## Calculated elastic constant C12, elastic constant C44, lattice parameter a and density of crystals of space group P-43m that contain tin

With tblite, the elastic constant C12, elastic constant C44, lattice parameter a and density were computed at the GFN1-xTB level for 6 crystals of space group P-43m that contain tin, which are collected in the following table.

```
crystal	C12 (GPa)	C44 (GPa)	a (Å)	density (g/cm³)
Si3Ge4Sn	58.51	38.1	5.775	4.25
SiSn7	52.35	23.6	6.381	5.49
Ge5Sn3	54.67	28.6	6.008	5.51
Si3SnC4	138.23	149.4	4.540	4.45
Si7Sn	65.41	48.3	5.684	2.85
Ge7Sn	53.77	35.3	5.862	5.17
```

A tendency is seen for the elastic constant C44 to be lower where the density is higher. Against this tendency, the elastic constant C44 of Ge5Sn3 (28.6 GPa) is higher than that of SiSn7 (23.6 GPa), even though the density of Ge5Sn3 (5.51 g/cm³) is higher than that of SiSn7 (5.49 g/cm³). Of all entries, Ge5Sn3 has the highest density, at 5.51 g/cm³, and Si7Sn the lowest, at 2.85 g/cm³.